## Computed change in volume per atom and density of states near the Fermi level in point defects in crystals that contain platinum

For 9 point defects in crystals that contain platinum, we collect here the change in volume per atom and density of states near the Fermi level as obtained from PBE calculations carried out in CP2K.

| crystal | crystal structure | defect | change in volume (%) | DOS within 0.4 eV of the Fermi level (states/eV per atom) |
|---|---|---|---|---|
| ZnAu5Pt6 | P-6m2 | 20% Ag | -0.24 | 0.540 |
| Ni5Pt3Si4 | P3m1 | 25% Bi | 13.30 | 0.490 |
| Ti2PtIrSi4 | Pm | 12.5% Sc | 1.05 | 0.483 |
| NaLiPt4 | F-43m | Pb-doped, cell of 24 atoms | 1.21 | 0.395 |
| CoPtSi2 | Pmc2_1 | 12.5% In | 4.10 | 0.335 |
| NiPtSi2 | Pmc2_1 | 12.5% Cu | 0.67 | 0.308 |
| PdPtSi2 | Pmc2_1 | 6.25% Sn, +2.4% biaxial strain in the (010) plane | 1.35 | 0.273 |
| Ni3PtSi4 | P4mm | 8.33% Co | -0.42 | 0.252 |
| AlPt | P2_13 | Pb-doped, cell of 32 atoms | 2.75 | 0.146 |

At one end of the range stands ZnAu5Pt6 with 20% Ag, with a density of states near the Fermi level of 0.540 states/eV per atom, and at the other Pb-doped AlPt, with 0.146 states/eV per atom. There is no evident connection here between the density of states near the Fermi level and the change in volume per atom. With densities of states near the Fermi level of 0.490 states/eV per atom and 0.483 states/eV per atom, Ni5Pt3Si4 with 25% Bi and Ti2PtIrSi4 with 12.5% Sc are almost alike in this respect, but their changes in volume per atom, 13.30 % and 1.05 %, are clearly apart.